For 10 crystals of two elements, the band gaps given here were computed with TPSS, using VASP 6.6.1. All structures were first relaxed with r2SCAN, and the properties were then calculated on those geometries. The mean atomic mass in the table is not a calculated result but follows directly from the chemical formula.

\begin{tabular}{lrrr}
\hline
crystal & structure & band gap (eV) & mean atomic mass (u) \\
\hline
V3Mo & Cmcm & 0.00 & 62.19 \\
CdAu3 & Fm-3m & 0.00 & 175.83 \\
SnSb & P6/mmm & 0.00 & 120.23 \\
Zn2Al3 & P-3m1 & 0.00 & 42.34 \\
SiGe3 & P-6m2 & 0.28 & 61.49 \\
SiC & R-3m & 0.43 & 20.05 \\
Si11Ge & P3m1 & 0.44 & 31.80 \\
Si3Ge5 & Pmm2 & 0.53 & 55.93 \\
GeO2 & rutile & 1.87 & 34.88 \\
ZrO2 & I4\_1/amd & 4.07 & 41.07 \\
\hline
\end{tabular}

As a rule, though with exceptions, a crystal whose band gap is larger has a lower mean atomic mass. Among the crystals that break the pattern are ZrO2 and SiC, where a larger band gap for ZrO2 (4.07 eV against 0.43 eV) goes with a higher mean atomic mass (41.07 u against 20.05 u).